**Change in volume per atom and substitution energy of point defects in crystals that contain tantalum**

This table holds change in volume per atom and substitution energy for 14 point defects in crystals that contain tantalum. The values come from r2SCAN calculations run in the unnamed code.

```
crystal    crystal structure                      defect  change in volume (%)  substitution energy (eV)
Ta2O5                   Cmmm   V-doped, cell of 28 atoms                  -1.5                       2.6
TaN                  WC type   V-doped, cell of 36 atoms                  -1.0                       0.2
TaNbC2                 P-6m2  Ru-doped, cell of 36 atoms                  -0.6                       2.4
Ta3Au                  Pm-3n  Pt-doped, cell of 32 atoms                  -0.3                      -1.6
TiTaCN                   R3m   V-doped, cell of 52 atoms                  -0.3                       1.4
YTaO4                   C2/c  Mo-doped, cell of 24 atoms                  -0.1                       3.8
Ta3NbO8               P4/mmm  Sc-doped, cell of 48 atoms                  -0.1                      -4.6
TaCo3             Cu3Au type  Nb-doped, cell of 32 atoms                   0.0                       0.3
TaMoN                 P4/nmm  Nb-doped, cell of 24 atoms                   0.1                      -0.1
TaV4Cr                 F-43m  Nb-doped, cell of 24 atoms                   0.2                       0.3
Ta3Pb                  Pm-3n  Hf-doped, cell of 32 atoms                   0.6                      -0.1
Sr2TaGaO6               I4/m   F-doped, cell of 30 atoms                   1.0                       1.4
Ta4N5                   I4/m   S-doped, cell of 36 atoms                   2.4                       2.6
ScTaO4                  P2/c  Pb-doped, cell of 24 atoms                   3.6                       8.2
```

Of all entries, Pb-doped ScTaO4 has the largest change in volume per atom (3.6 %) and V-doped Ta2O5 the smallest change in volume per atom (-1.5 %). The changes in volume per atom do not follow the substitution energies in any recognisable pattern. All defects here are neutral. Their energies are given for atoms exchanged with the pure elements.